Using CP2K 2026.2 and PBE, we determined the Fermi velocity, density and mean nearest-neighbour distance of 11 crystals of space group P6/mmm. The table summarizes these results.

| crystal | mean Fermi velocity (×10⁵ m/s) | density (g/cm³) | mean nearest-neighbour distance (Å) |
|---|---|---|---|
| VAl2 | 2.3 | 3.946 | 2.57 |
| VP2 | 4.8 | 4.775 | 2.47 |
| NbAl2 | 4.2 | 4.938 | 2.67 |
| VB2 | 4.9 | 5.136 | 1.92 |
| In | 10.9 | 6.726 | 3.17 |
| Zn | 13.0 | 6.893 | 2.63 |
| LaCu2 | 5.4 | 6.907 | 2.74 |
| VGa2 | 2.7 | 7.118 | 2.58 |
| Nb | 4.6 | 8.346 | 2.68 |
| LuB2 | 6.8 | 9.734 | 2.12 |
| Ta | 4.5 | 16.184 | 2.73 |

The highest Fermi velocity in the table was found for Zn, at 13.0 ×10⁵ m/s, and the lowest for VAl2, at 2.3 ×10⁵ m/s. Within this set of crystals, the density showed no clear dependence on the Fermi velocity. The mean Fermi velocity was 3.7 ×10⁵ m/s among the 4 crystals that contain vanadium and 7.1 ×10⁵ m/s among the others.